Results for crystals that contain vanadium: net spin moment per atom and volume per atom

Below are the net spin moment per atom and volume per atom of 8 crystals that contain vanadium, all calculated with rVV10 using the unnamed plane-wave code.

```
crystal             net moment per atom (μB)  volume per atom (Å³)
VClO (Pmmn)                            0.667                16.439
VGe2PS5 (P3m1)                         0.202                19.524
VMnP2S6 (C2)                           0.200                19.969
ZrVMo2Se8 (P-3m1)                      0.093                22.135
HfVPd3Se10 (Cm)                        0.049                22.193
V2Sn2TeSeS6 (P3m1)                     0.182                22.794
ZrHfV2Se8 (C2/m)                       0.187                23.465
VSnSe4 (P2/m)                          0.000                24.163
```

The net spin moment per atom and the volume per atom tend to move in opposite directions in this set. An exception to this is ZrHfV2Se8. Its net spin moment per atom (0.187 μB) is larger than that of ZrVMo2Se8 (0.093 μB), yet its volume per atom (23.465 Å³) is larger than the 22.135 Å³ of ZrVMo2Se8.

For the crystals that contain selenium, 5 in all, the mean net spin moment per atom comes to 0.102 μB, against 0.356 μB for the remaining ones. The net spin moment per atom is largest for VClO (0.667 μB) and smallest for VSnSe4 (0.000 μB).

The calculations here do not establish that each crystal can be made. A few of them exist only on paper.